I ran PBE calculations in VASP for 10 crystals that contain bromine, and the table gives the resulting volume per atom and band gap.

| crystal | volume per atom (Å³) | band gap (eV) |
|---|---|---|
| Rb2Sn2H5Br (P4/mmm) | 22.834 | 0.00 |
| Zn2SbBr (R-3m) | 24.330 | 0.00 |
| AuBr (rock salt) | 24.120 | 0.00 |
| MoTeBr2N2 (P-6m2) | 18.749 | 0.00 |
| MoSnBr2N2 (P-6m2) | 22.066 | 0.00 |
| Cs5RbBr2O2 (I4/mmm) | 39.808 | 0.29 |
| Ag2IBr (Imm2) | 27.079 | 0.65 |
| CsRbSnI4Br2 (Cm) | 45.296 | 0.70 |
| K2SnBr6 (P4/mnc) | 35.510 | 1.57 |
| Cs2Zn2Br3Cl3 (P-6m2) | 31.965 | 3.51 |

The volume per atom ranges from 18.749 Å³ for MoTeBr2N2 to 45.296 Å³ for CsRbSnI4Br2. The volume per atom and the band gap broadly rise together. Crystals with a larger volume per atom mostly also have a larger band gap. An exception is Cs5RbBr2O2: its volume per atom (39.808 Å³) is larger than that of Cs2Zn2Br3Cl3 (31.965 Å³), yet its band gap (0.29 eV) is smaller than that of Cs2Zn2Br3Cl3 (3.51 eV). Averaged over the 3 crystals that contain caesium, the volume per atom is 39.023 Å³. For the rest of the table the mean is 24.955 Å³. Band gaps calculated with PBE are usually smaller than measured ones.